### Ionisation energy, minimum direct gap and electron affinity of single layers

The following table gives calculated values of ionisation energy, minimum direct gap and electron affinity for 18 single layers. All calculations used HSEsol and were run in VASP. The geometries used here come from an earlier relaxation with PBE.

| crystal | ionisation energy (eV) | minimum direct gap (eV) | electron affinity (eV) |
|---|---|---|---|
| BSb | 4.8 | 0.617 | 4.209 |
| Sc2Sb2Te3SeS2 | 5.7 | 1.802 | 4.503 |
| CdF2 | 10.4 | 5.830 | 4.574 |
| Sc2Te2Se | 5.8 | 1.986 | 4.445 |
| V2Sn3O8 | 6.3 | 3.153 | 3.192 |
| ZrSnS4 | 7.3 | 1.653 | 6.232 |
| Hf3SnS8 | 7.2 | 0.844 | 6.355 |
| GeBi2Te4 | 5.6 | 1.547 | 4.319 |
| Ge4Te3Se | 4.6 | 1.301 | 3.378 |
| InCuTe2 | 5.4 | 1.527 | 3.848 |
| Bi2Se2S | 6.5 | 1.705 | 5.142 |
| InCuSe2 | 6.1 | 2.053 | 4.067 |
| BP | 5.4 | 1.356 | 4.093 |
| BAs | 5.3 | 1.185 | 4.083 |
| ZrPtSe4 | 6.0 | 1.556 | 4.565 |
| V2O5 | 9.9 | 3.162 | 7.005 |
| GeSnF8 | 12.5 | 6.233 | 6.245 |
| ZrS2 | 7.1 | 2.556 | 5.096 |

Reading down the minimum direct gap column, the largest value is that of GeSnF8, 6.233 eV, and the smallest value is that of BSb, 0.617 eV. In general, the higher the ionisation energy, the larger the minimum direct gap, although the trend is not strict. The trend does not hold for every pair. Hf3SnS8 has the higher ionisation energy (7.2 eV against 5.7 eV), yet its minimum direct gap is smaller than that of Sc2Sb2Te3SeS2 (0.844 eV against 1.802 eV). Another counterexample follows from the values for ZrSnS4 and V2Sn3O8. The ionisation energy is 7.3 eV for ZrSnS4 and 6.3 eV for V2Sn3O8, and the minimum direct gap is 1.653 eV for ZrSnS4 and 3.153 eV for V2Sn3O8, so ZrSnS4 has the higher ionisation energy but its minimum direct gap is smaller. For the 3 entries that contain boron, the minimum direct gap averages 1.053 eV. For all other entries it averages 2.461 eV.